I ran PBE calculations in SIESTA on 10 crystals of three elements, and the table below collects their density and mean nearest-neighbour distance. The mean atomic mass comes straight from the formula. It is not an output of the calculations.

```
crystal,density (g/cm³),mean atomic mass (u),mean nearest-neighbour distance (Å)
La4Bi3Sb (Pm-3m),7.43,163.04,3.3150
Cd2TeS (R-3m),6.57,96.12,2.8448
Hf2TaC3 (P-3m1),13.12,95.66,2.2826
Fe3NiPt (P4mm),11.05,84.26,2.5544
TaIr3O8 (Cmmm),10.92,73.80,1.9945
ZrSnC2 (P-4m2),5.76,58.49,2.2110
LiY2Al (Heusler),3.61,52.93,3.1612
Ti4TaC5 (R-3m),6.88,43.25,2.1776
LiZnP (half-Heusler),3.58,34.43,2.4965
ScTi3C4 (Cmmm),4.56,29.58,2.1839
```

In this set, Hf2TaC3 has the highest density: 13.12 g/cm³. LiZnP lies at the other end, with 3.58 g/cm³. Now compare mean atomic mass and density. Crystals with a higher mean atomic mass mostly have a higher density as well. This is a tendency, not a strict rule. The trend does not hold for every pair. Compare Cd2TeS with TaIr3O8. The mean atomic mass of Cd2TeS is 96.12 u, that of TaIr3O8 is 73.80 u. But the density of Cd2TeS is lower, at 6.57 g/cm³ against 10.92 g/cm³. Compare Cd2TeS and TaIr3O8. The atoms of Cd2TeS are heavier, yet Cd2TeS is less dense. The volume per atom settles it: 24.3 Å³ for Cd2TeS, 11.2 Å³ for TaIr3O8. Take Cd2TeS and Hf2TaC3. By mean atomic mass they are almost twins, at 96.12 u and 95.66 u. By density they differ clearly, at 6.57 g/cm³ and 13.12 g/cm³. In this table, 3 crystals contain tantalum. Their mean density is 10.31 g/cm³. The remaining crystals average 6.08 g/cm³.